For 13 crystals that contain phosphorus, the table gives the minimum direct gaps as calculated with HSE06@PBE in GPAW. The structures entering these calculations are those obtained earlier by relaxation with PBE+D3(BJ). The mean atomic mass is not a result of the calculations but follows directly from the formula.

| crystal | structure | minimum direct gap (eV) | mean atomic mass (u) |
|---|---|---|---|
| B4PN3 | Imm2 | 2.2 | 14.53 |
| AlB5PN5 | Amm2 | 2.1 | 15.17 |
| LiPO2 | P3m1 | 3.0 | 17.48 |
| Na5PH2 | P4/mmm | 1.1 | 18.49 |
| Al2B4P3N3 | Amm2 | 2.1 | 19.35 |
| Al2SbPO8 | P222 | 4.7 | 27.89 |
| Al2PCl | Pmn2_1 | 2.5 | 30.10 |
| AlPS4 | P222 | 3.8 | 31.03 |
| Mg2PBr | R3m | 1.2 | 39.87 |
| SiPBr | Ima2 | 1.9 | 46.32 |
| AlPSe4 | I222 | 2.2 | 62.31 |
| ZrHfP2Cl2 | Pm | 2.6 | 67.09 |
| SrHgPBr | Pmm2 | 1.5 | 99.77 |

The minimum direct gap ranges from 1.1 eV for Na5PH2 to 4.7 eV for Al2SbPO8. Between minimum direct gap and mean atomic mass, the values in the table reveal no clear connection. The mean minimum direct gap is 1.5 eV for the 3 crystals that contain bromine and 2.6 eV for the others.